Calculations with PBEsol in Quantum ESPRESSO gave the density of states near the Fermi level, surface energy, work function and mean nearest-neighbour distance of 17 films with (010) faces, which are listed in the table.

| crystal | crystal structure | film | DOS within 0.2 eV of the Fermi level (states/eV per atom) | surface energy (J/m²) | work function (eV) | mean nearest-neighbour distance (Å) |
|---|---|---|---|---|---|---|
| Ta5NbC3N3(010) | Amm2 | 9.1 Å | 0.439 | 3.61 | 4.43 | 2.0508 |
| LaAu(010) | Cmcm | 11.4 Å | 1.024 | 0.81 | 2.80 | 3.0862 |
| NiCu2Pt(010) | C2/m | 6.6 Å | 1.033 | 2.31 | 4.71 | 2.4619 |
| CrB4(010) | Pnnm | 10.9 Å | 0.300 | 4.49 | 5.95 | 1.7653 |
| TiMo2(010) | P2_1/m | 6.6 Å | 1.089 | 2.78 | 4.70 | 2.6348 |
| NiPtSiGe(010) | Pmc2_1 | 17.7 Å | 0.405 | 1.98 | 4.77 | 2.3379 |
| Ta3CN2(010) | Ama2 | 9.0 Å | 0.476 | 3.83 | 4.69 | 2.0356 |
| Zr4CN3(010) | C2/m | 4.9 Å | 0.477 | 3.19 | 3.12 | 2.2139 |
| Ti2NbW3C6(010) | C2/m | 13.8 Å | 0.413 | 3.22 | 4.39 | 2.1184 |
| TiTaSi4(010) | Amm2 | 5.3 Å | 0.639 | 2.16 | 4.68 | 2.4855 |
| RhPbBi(010) | Ima2 | 13.4 Å | 0.566 | 0.57 | 3.94 | 2.7695 |
| NbW2Mo2(010) | Fmm2 | 4.5 Å | 0.949 | 3.09 | 4.60 | 2.5582 |
| Ti3CN2(010) | C2/c | 4.5 Å | 0.424 | 3.66 | 3.89 | 2.0542 |
| HfTiC(010) | Cmmm | 11.5 Å | 0.682 | 2.70 | 3.55 | 2.1522 |
| CoNiSiGe(010) | Pmc2_1 | 17.4 Å | 0.356 | 2.41 | 4.43 | 2.2643 |
| TaNbB2(010) | Amm2 | 9.8 Å | 0.501 | 4.35 | 4.15 | 2.0816 |
| TaNb2N3(010) | Cm | 7.3 Å | 0.557 | 3.29 | 4.22 | 2.1269 |

A higher surface energy tended to go with a smaller mean nearest-neighbour distance in this table. TiMo2(010) and NiPtSiGe(010) did not fit this. The surface energy of TiMo2(010) was higher (2.78 J/m² against 1.98 J/m²), but its mean nearest-neighbour distance, 2.6348 Å, was larger than the 2.3379 Å of NiPtSiGe(010). Of all entries, CrB4(010) had the highest surface energy, at 4.49 J/m², and RhPbBi(010) the lowest, at 0.57 J/m².